Calculated values of Fermi velocity and density of states near the Fermi level are given for 9 crystals that contain lithium. The calculations used WC+SOC in Elk. All structures were relaxed with PBEsol before these calculations. Mean atomic masses are taken from the formulae, not from the calculations.

```
crystal,mean Fermi velocity (×10⁵ m/s),DOS within 0.2 eV of the Fermi level (states/eV per atom),mean atomic mass (u)
LiAlPtSn (F-43m),6.74,0.241,87
Li2AgSn (Heusler),10.46,0.291,60
Li2AgGe (Heusler),9.89,0.297,49
LiCdPtSn (F-43m),9.86,0.247,108
Li2AgBi (Heusler),7.50,0.280,83
LiInPtSn (F-43m),7.88,0.279,109
LiMgPtSn (F-43m),9.30,0.270,86
LiZn (CsCl type),10.57,0.306,36
Li2InAg (Heusler),10.85,0.304,59
```

On the whole, the mean atomic mass falls as the density of states near the Fermi level rises. LiInPtSn and LiAlPtSn run against this: LiInPtSn has the higher density of states near the Fermi level (0.279 states/eV per atom against 0.241 states/eV per atom), yet its mean atomic mass is higher, 109 u against 87 u. Splitting the table, the 4 crystals that contain platinum give a mean density of states near the Fermi level of 0.259 states/eV per atom, and the rest give 0.296 states/eV per atom.